The table below lists the entropy at 298 K and bulk modulus of 14 crystals of space group P-4m2, calculated with PET-OMAD-S in UPET 0.3.1.

| crystal | entropy at 298 K (J/(K·mol of atoms)) | bulk modulus (GPa) |
|---|---|---|
| NbVFe2Sb2 | 28.63 | 179.2 |
| SiSnC2 | 14.78 | 169.6 |
| YGaN2 | 20.96 | 135.9 |
| Zn2SeO | 30.82 | 91.0 |
| Mg2NiAgSb2 | 34.65 | 71.8 |
| GaBSb2 | 30.54 | 69.2 |
| Be2TeSe | 24.55 | 66.8 |
| Mg2AgAuSb2 | 40.51 | 65.7 |
| AlGa2InAs4 | 34.08 | 61.7 |
| AlInAs2 | 34.05 | 60.2 |
| In2AsP | 35.62 | 59.0 |
| Al2SbAs | 30.58 | 57.8 |
| Ge3Sn | 36.79 | 54.9 |
| Cd2TeSe | 45.68 | 45.0 |

A higher bulk modulus mostly goes with a lower entropy at 298 K in this table. An exception: Mg2NiAgSb2 has a higher bulk modulus than Al2SbAs (71.8 GPa and 57.8 GPa), but the entropy at 298 K of Mg2NiAgSb2, 34.65 J/(K·mol of atoms), is higher than that of Al2SbAs, 30.58 J/(K·mol of atoms).

At one end of the bulk modulus range stands NbVFe2Sb2 with 179.2 GPa. At the other end stands Cd2TeSe with 45.0 GPa. Be2TeSe and Mg2AgAuSb2 have nearly the same bulk modulus, 66.8 GPa and 65.7 GPa, but clearly different entropies at 298 K: 24.55 J/(K·mol of atoms) and 40.51 J/(K·mol of atoms).